Table of density, volume per atom and effective hole mass for crystals that contain tellurium

For 7 crystals that contain tellurium, the density, volume per atom and effective hole mass were calculated with rev-vdW-DF2, using Quantum ESPRESSO 7.5, and are collected in the following table.

```
crystal	density (g/cm³)	volume per atom (Å³)	hole mass (mₑ)
Mo2TeSe2S (Pm)	6.7	21.11	1.1
W2Mo2Te5Se3 (P3m1)	8.4	23.73	0.7
Mo4Te7Se (P3m1)	7.5	24.94	1.5
WMoTe4 (Cm)	8.5	25.78	1.5
Ge2Sn2Te2SeS (Pm)	5.6	27.66	0.2
AlTe (C2/m)	4.1	31.39	0.5
GeBi4Te7 (P-3m1)	7.5	33.34	0.1
```

The effective hole mass and the volume per atom broadly run in opposite directions: the crystals with a larger effective hole mass mostly have a smaller volume per atom. Against this tendency, WMoTe4 has a larger effective hole mass than W2Mo2Te5Se3 (1.5 mₑ against 0.7 mₑ) and still a larger volume per atom (25.78 Å³ against 23.73 Å³).